Each row of the table corresponds to one of 7 crystals that contain copper and gives its formation energy and mean nearest-neighbour distance. The values were calculated with PBE using GPAW.

| crystal | structure | formation energy (eV/atom) | mean nearest-neighbour distance (Å) |
|---|---|---|---|
| NaCuPdH4 | I-4m2 | 0.0543 | 1.841 |
| AlCu | R-3m | -0.1215 | 2.618 |
| CuAg2Sn | P2_1/m | 0.0227 | 2.792 |
| Cu6B2C3O3 | Pmm2 | 0.1711 | 1.720 |
| ZnAlCuAs2 | Pmmm | 0.1479 | 2.562 |
| SrCuP | P6_3/mmc | -0.8400 | 2.663 |
| Mn2In8CuAu | P422 | 0.0035 | 2.817 |

The formation energies and mean nearest-neighbour distances in the table broadly move in opposite directions, so that a crystal with a higher formation energy usually has a smaller mean nearest-neighbour distance. Set against AlCu, CuAg2Sn breaks the pattern: with 0.0227 eV/atom its formation energy is higher than the -0.1215 eV/atom of AlCu, but with 2.792 Å its mean nearest-neighbour distance is larger than the 2.618 Å of AlCu. The crystals Mn2In8CuAu and SrCuP likewise depart from the tendency. Although Mn2In8CuAu has the higher formation energy of the two, 0.0035 eV/atom against -0.8400 eV/atom for SrCuP, it shows the larger mean nearest-neighbour distance, 2.817 Å against 2.663 Å. The formation energy ranges from -0.8400 eV/atom for SrCuP up to 0.1711 eV/atom for Cu6B2C3O3.